The data set covers 7 films with (11-20) faces that contain arsenic. Their work function, band gap and mean nearest-neighbour distance are computed values, from PBE calculations run in the unnamed plane-wave code.

| crystal | crystal structure | film | work function (eV) | band gap (eV) | mean nearest-neighbour distance (Å) |
|---|---|---|---|---|---|
| TiMnSbAs(11-20) | P3m1 | 5.6 Å | 4.35 | 0.00 | 2.539 |
| CoNiAs2(11-20) | P-3m1 | 7.2 Å | 4.95 | 0.00 | 2.323 |
| Bi2As(11-20) | – | 14 Å, As at the surface | 4.52 | 0.00 | 2.739 |
| NiAs(11-20) | NiAs type | 7.3 Å | 4.91 | 0.00 | 2.355 |
| SrPtAs(11-20) | P6_3/mmc | 6.4 Å | 3.61 | 0.00 | 2.691 |
| Al2AsP(11-20) | R-3m | 9.1 Å | 4.73 | 0.00 | 2.493 |
| AlBAs2(11-20) | R3m | 5.6 Å | 4.99 | 0.00 | 2.163 |

Sorting the table by work function shows that the mean nearest-neighbour distance is mostly smaller where the work function is larger, though not in every case. Bi2As(11-20) and TiMnSbAs(11-20) go against this tendency. The work function of Bi2As(11-20) is larger (4.52 eV compared with 4.35 eV), but its mean nearest-neighbour distance, at 2.739 Å, is larger than the 2.539 Å of TiMnSbAs(11-20). Of the crystals listed, AlBAs2(11-20) has the smallest mean nearest-neighbour distance (2.163 Å) and Bi2As(11-20) the largest (2.739 Å).